**Crystals that contain europium: volume per atom, formation energy and net spin moment per atom**

For 14 crystals that contain europium, the following table gives the volume per atom, formation energy and net spin moment per atom as calculated with PBE+U in VASP. Unlike the other columns, the mean atomic mass needs no calculation: it comes straight from the formula.

<table>
<tr><th>crystal</th><th>volume per atom (Å³)</th><th>formation energy (eV/atom)</th><th>mean atomic mass (u)</th><th>net moment per atom (μB)</th></tr>
<tr><td>EuZn3Sn8 (I4_1/amd)</td><td>27.0</td><td>0.01</td><td>108.1</td><td>0.000</td></tr>
<tr><td>KEuSb3 (Fddd)</td><td>34.7</td><td>-0.54</td><td>111.3</td><td>0.000</td></tr>
<tr><td>EuPdSi (P2_13)</td><td>23.0</td><td>-0.76</td><td>95.5</td><td>0.000</td></tr>
<tr><td>EuAl4Pd (Pmma)</td><td>19.6</td><td>-0.49</td><td>61.1</td><td>0.000</td></tr>
<tr><td>EuPdSb (Pnma)</td><td>24.7</td><td>-0.92</td><td>126.7</td><td>0.000</td></tr>
<tr><td>EuMn4P12 (Im-3)</td><td>14.9</td><td>-0.45</td><td>43.7</td><td>0.071</td></tr>
<tr><td>EuCo4C (P6/mmm)</td><td>12.6</td><td>0.07</td><td>66.6</td><td>0.521</td></tr>
<tr><td>EuZn3Al7 (R-3c)</td><td>18.4</td><td>-0.10</td><td>48.8</td><td>0.646</td></tr>
<tr><td>EuY2ReC7 (Cmcm)</td><td>13.1</td><td>0.47</td><td>54.6</td><td>0.716</td></tr>
<tr><td>EuY2Se4 (Pnma)</td><td>27.9</td><td>-2.23</td><td>92.2</td><td>1.000</td></tr>
<tr><td>Eu3Rh8B6 (Fmmm)</td><td>14.1</td><td>-0.58</td><td>79.1</td><td>1.224</td></tr>
<tr><td>EuCdO2 (P6_322)</td><td>18.7</td><td>-2.06</td><td>74.1</td><td>1.747</td></tr>
<tr><td>Eu3In3Bi4 (I-43d)</td><td>34.1</td><td>-0.42</td><td>163.6</td><td>2.170</td></tr>
<tr><td>Eu12Rh6Pb (Im-3)</td><td>30.6</td><td>-0.28</td><td>139.4</td><td>4.542</td></tr>
</table>

The 3 crystals that contain palladium have a mean net spin moment per atom of 0.000 μB. The others average 1.149 μB. Knowing the mean atomic mass of a crystal here tells you little about its net spin moment per atom.